### Electronic permittivity, lattice parameter c, shear modulus and lattice parameter b calculated for crystals of space group P2/m that contain fluorine

The following table reports calculated electronic permittivity, lattice parameter c, shear modulus and lattice parameter b for 6 crystals of space group P2/m that contain fluorine, obtained with PBEsol in the unnamed code.

| crystal | electronic relative permittivity | c (Å) | shear modulus (GPa) | b (Å) |
|---|---|---|---|---|
| CsRbBi2F8 | 2.79 | 7.8756 | 20 | 4.1737 |
| RbNaBi2F8 | 2.74 | 7.2811 | 21 | 4.1136 |
| RbKBi2F8 | 2.72 | 7.4992 | 22 | 4.1441 |
| LuScF6 | 2.66 | 6.5267 | 43 | 3.7805 |
| LaLuF6 | 2.49 | 6.9590 | 34 | 4.0137 |
| LuYF6 | 2.45 | 6.7399 | 44 | 3.8919 |

A higher electronic permittivity is, for most of the crystals, accompanied by a lower shear modulus. For LuScF6 and LaLuF6 the trend is reversed: LuScF6 has the higher electronic permittivity of the two (2.66 against 2.49), while its shear modulus is higher (43 GPa against 34 GPa). The mean shear modulus is 40 GPa among the 3 crystals that contain lutetium and 21 GPa among the remaining ones.

These results do not indicate whether each crystal can be prepared, and some of the structures exist only on paper.